**Calculated outward shift of the neighbours, maximum gap near the Fermi level and maximum shift of a host atom of point defects in crystals that contain cadmium**

Calculated values of outward shift of the neighbours, maximum gap near the Fermi level and maximum shift of a host atom are given for 9 point defects in crystals that contain cadmium. All calculations were carried out in VASP at the PBEsol level.

| crystal | crystal structure | defect | mean outward shift of neighbours (Å) | max. gap near the Fermi level (eV) | max. shift of a host atom (Å) |
|---|---|---|---|---|---|
| Cd5HgSe3S3 | P3m1 | S vacancy (site 3 of 3), cell of 35 atoms | -0.371 | 0.562 | 0.84 |
| Cd2SnO4 | Pbam | Cd vacancy, cell of 27 atoms | 0.138 | 0.872 | 0.75 |
| Zn3Cd3Se5S | P3m1 | Se vacancy (site 4 of 5), cell of 35 atoms | -0.574 | 0.697 | 0.71 |
| Cd5Te2SeS2 | R3m | Te vacancy (site 1 of 2), cell of 29 atoms | -0.414 | 0.243 | 0.69 |
| Zn2CdO3 | P6_3mc | O vacancy (next to 1 Cd and 3 Zn), cell of 35 atoms | -0.158 | 0.487 | 0.48 |
| Mg4ZnCdO6 | Cm | O vacancy (next to 1 Cd and 3 Mg), cell of 35 atoms | -0.047 | 1.810 | 0.46 |
| CdSbS2Br | C2/m | Br vacancy, cell of 29 atoms | 0.306 | 1.507 | 0.31 |
| ZnCdTe2 | I-42d | Cd vacancy, cell of 31 atoms | -0.234 | 0.972 | 0.24 |
| MgZnCd3Te5 | R3m | Zn-on-Cd antisite (site 1 of 3), cell of 30 atoms | -0.141 | 0.864 | 0.17 |

Among the listed crystals, the maximum gap near the Fermi level of the O vacancy in Mg4ZnCdO6 is largest and that of the Te vacancy in Cd5Te2SeS2 is smallest, with 1.810 eV and 0.243 eV respectively. The maximum gap near the Fermi level and the outward shift of the neighbours largely increase together: the larger the outward shift of the neighbours, the larger the maximum gap near the Fermi level in most cases. One deviation is found for the O vacancy in Zn2CdO3 and the Se vacancy in Zn3Cd3Se5S. The outward shift of the neighbours is -0.158 Å for the O vacancy in Zn2CdO3 and -0.574 Å for the Se vacancy in Zn3Cd3Se5S, while the maximum gap near the Fermi level is 0.487 eV and 0.697 eV, so the maximum gap near the Fermi level of the O vacancy in Zn2CdO3 is smaller despite its larger outward shift of the neighbours. The 3 crystals that contain selenium have a mean maximum gap near the Fermi level of 0.501 eV, the remaining ones a mean of 1.085 eV.